This table holds the maximum gap near the Fermi level, distance to the site's neighbours, change in volume per atom and substitution energy for 12 nickel-doped crystals. None of it is measured: the numbers were computed with PBEsol, using VASP 6.6.1.

| crystal | crystal structure | defect | max. gap near the Fermi level (eV) | mean distance to neighbours (Å) | change in volume (%) | substitution energy (eV) |
|---|---|---|---|---|---|---|
| Ba2ZrTiO6 | Fm-3m | Ni-doped, cell of 40 atoms | 1.010 | 1.943 | -1.335 | 8.346 |
| Ba2TiSnO6 | Fm-3m | Ni-doped, cell of 40 atoms | 1.792 | 1.940 | -1.032 | 9.013 |
| Na3AuS2 | R-3c | Ni-doped, cell of 24 atoms | 1.604 | 2.089 | -1.006 | 1.069 |
| InAlSb2 | P-4m2 | Ni-doped, −2.25% biaxial strain in the (001) plane, cell of 32 atoms | 0.226 | 2.426 | -1.060 | 0.883 |
| AlF3 | R-3c | Ni-doped, cell of 32 atoms | 5.085 | 1.865 | -1.677 | 8.849 |
| ZrO2 | P2_1/c | Ni-doped, cell of 24 atoms | 2.383 | 2.084 | -2.273 | 10.175 |
| MgZn2O3 | P6_3mc | Ni-doped, cell of 36 atoms | 0.622 | 1.958 | -0.212 | 2.546 |
| Sr3HfTi2O9 | Cmmm | Ni-doped, cell of 30 atoms | 1.131 | 1.901 | -2.048 | 8.062 |
| MgZn3O4 | I-42m | Ni-doped, cell of 32 atoms | 0.434 | 1.947 | -0.247 | 2.503 |
| SrTiO3 | P4mm | Ni-doped, cell of 30 atoms | 0.777 | 1.889 | -2.280 | 8.013 |
| BaSrTi2O6 | Amm2 | Ni-doped, cell of 40 atoms | 0.588 | 1.920 | -1.675 | 8.311 |
| KLiTe | P4/nmm | Ni-doped, +1.5% biaxial strain in the (001) plane, cell of 24 atoms | 0.956 | 2.703 | -1.311 | 2.733 |

The largest maximum gap near the Fermi level belongs to Ni-doped AlF3, with 5.085 eV, and the smallest maximum gap near the Fermi level to Ni-doped InAlSb2, with 0.226 eV. On the whole, the maximum gap near the Fermi level goes up as the substitution energy goes up. Expect some exceptions. An exception to watch for is Ni-doped BaSrTi2O6. Its substitution energy of 8.311 eV is above the 1.069 eV of Ni-doped Na3AuS2, and still its maximum gap near the Fermi level (0.588 eV) is smaller than that of Ni-doped Na3AuS2 (1.604 eV). Ni-doped Ba2TiSnO6 and Ni-doped AlF3 have nearly the same substitution energy, 9.013 eV and 8.849 eV, but clearly different values of the maximum gap near the Fermi level, 1.792 eV and 5.085 eV.

The defects are neutral, and their energies are for atoms exchanged with the pure elements.